## Crystals that contain oxygen: density and maximum atomic spin moment

The following table holds calculated density and maximum atomic spin moment for 6 crystals that contain oxygen. We run all calculations with AM05+U in VASP.

| crystal | density (g/cm³) | max. spin moment of an atom (μB) |
|---|---|---|
| Sr2MnSnO6 (P-3m1) | 5.2 | 3.121 |
| Sr3NiO4 (Pm-3m) | 5.2 | 1.741 |
| Fe3O4 (Fd-3m) | 5.3 | 4.064 |
| BaSrMnSnO6 (P3m1) | 5.5 | 3.139 |
| Ba2MnSnO6 (P-3m1) | 5.9 | 3.155 |
| Gd2O3 (P-4m2) | 7.4 | 6.861 |

- A mean density of 5.3 g/cm³ holds for the 3 crystals that contain strontium, against 6.2 g/cm³ for the remaining ones.
- In most cases, a larger maximum atomic spin moment goes together with a higher density.
- Compare Fe3O4 with BaSrMnSnO6: Fe3O4 has the larger maximum atomic spin moment, 4.064 μB against 3.139 μB, while its density of 5.3 g/cm³ is lower than the 5.5 g/cm³ of BaSrMnSnO6.